The following values are calculated, not measured: transverse speed of sound, formation energy and shear modulus for 18 crystals of space group C2, obtained with PET-MAD-S 1.6 in UPET.

```
crystal        transverse speed of sound (km/s)  formation energy (eV/atom)  shear modulus (GPa)
Al2In2Se5S                                 2.36                     -0.7923                   29
TaNb2CN2                                   4.41                     -1.0964                  198
Cu4SiSn3P8                                 2.20                     -0.0545                   22
In2Au2SeS3                                 1.37                     -0.4460                   12
Al2AsP                                     3.77                     -0.6689                   43
Si3Ge5Pb2                                  2.48                      0.1353                   35
Cd6TeS5                                    1.73                     -0.7698                   15
AlGa2In3Sb4P2                              2.33                     -0.2667                   28
ZnAlInTe2S2                                2.16                     -0.7713                   21
Ga2In4Sb3P3                                2.36                     -0.2765                   29
Mg2GeSnAs2P2                               2.69                     -0.3839                   27
ZnGa4CdSe8                                 2.14                     -0.7490                   24
Si5Sn7                                     2.50                      0.1375                   30
ScAlGa2In4N8                               3.43                     -0.6189                   70
Si3Ge3N8                                   5.29                     -0.6714                  133
Cd4Ge3SnAs8                                2.23                     -0.1532                   27
CaAlInTe2S2                                1.79                     -1.1386                   12
Nb2VCN2                                    5.18                     -1.0290                  198
```

I see no clear relation between the formation energy and the shear modulus in this table.